The table lists 16 crystals of two elements together with their mean nearest-neighbour distance and density, as calculated with SCAN in VASP. The mean atomic mass needs no calculation, since the formula fixes it.

| crystal | mean nearest-neighbour distance (Å) | density (g/cm³) | mean atomic mass (u) |
|---|---|---|---|
| TaCu (WC type) | 2.7402 | 13.67 | 122.2 |
| RuGe (P2_13) | 2.4315 | 10.23 | 86.8 |
| GaPb (I-4m2) | 2.9186 | 9.14 | 138.5 |
| NiGe (CsCl type) | 2.5276 | 8.77 | 65.7 |
| AgBr (CsCl type) | 3.0761 | 6.96 | 93.9 |
| CdO (wurtzite) | 2.1940 | 6.53 | 64.2 |
| Sb3As (R-3m) | 2.7462 | 6.41 | 110.1 |
| In2Ge (antifluorite) | 2.9418 | 6.40 | 100.8 |
| GeTe (R3m) | 2.8269 | 6.24 | 100.1 |
| SnP (rock salt) | 2.7784 | 5.79 | 74.8 |
| YAs (rock salt) | 2.9077 | 5.53 | 81.9 |
| TiAl (P-3m1) | 2.7668 | 3.74 | 37.4 |
| SrS (rock salt) | 3.0173 | 3.62 | 59.8 |
| InI (zinc blende) | 3.3960 | 3.33 | 120.9 |
| NaBr (rock salt) | 2.9499 | 3.33 | 51.4 |
| KCl (rock salt) | 3.1306 | 2.02 | 37.3 |

Where the mean nearest-neighbour distance is larger, the density is usually lower. AgBr and TiAl go against this. The mean nearest-neighbour distance of AgBr is larger (3.0761 Å versus 2.7668 Å), but its density, 6.96 g/cm³, is higher than the 3.74 g/cm³ of TiAl. The same happens with GaPb and Sb3As. At 2.9186 Å, GaPb has the larger mean nearest-neighbour distance (2.7462 Å for Sb3As), and still its density of 9.14 g/cm³ is higher than the 6.41 g/cm³ found for Sb3As. Of the crystals in the table, InI has the largest mean nearest-neighbour distance, at 3.3960 Å, and CdO the smallest, at 2.1940 Å.